We calculated the mean nearest-neighbour distance and density of 13 crystals that contain aluminium with PET-OMat-S+D3(BJ) in UPET 0.3.1 and give the results in the table. The mean atomic mass is not a calculated result. It follows directly from the formula.

```
crystal	structure	mean nearest-neighbour distance (Å)	density (g/cm³)	mean atomic mass (u)
AlN	P4_2/mnm	1.8637	3.1	20
AlN	rock salt	2.0137	4.2	20
ZnAl2O4	spinel	1.9276	4.5	26
Sc2AlN3	I4/mmm	2.0859	4.2	26
Sc9AlIn2N12	C2/m	2.2006	5.1	35
YAlN2	P4/mmm	2.2740	5.0	36
Al2GaP3	Imm2	2.3587	3.0	36
AlGa4AsP4	Cm	2.3657	4.1	50
Al3Sb3As5P	P3m1	2.5246	4.4	71
AlInSe3	R32	2.5903	5.5	76
AlGa2In3As6	P1	2.5019	5.2	80
AlAgTeSe	I2_12_12_1	2.5268	5.2	85
Al3In3Bi3AsP2	Cm	2.5204	5.6	99
```

The mean atomic mass and the mean nearest-neighbour distance tend to go together. A higher mean atomic mass usually comes with a larger mean nearest-neighbour distance. One case against the tendency: Al3In3Bi3AsP2 has a mean atomic mass of 99 u and AlInSe3 one of 76 u, but the mean nearest-neighbour distance of Al3In3Bi3AsP2 (2.5204 Å) is smaller than that of AlInSe3 (2.5903 Å). The largest mean nearest-neighbour distance in the set belongs to AlInSe3 at 2.5903 Å, the smallest to AlN (P4_2/mnm) at 1.8637 Å.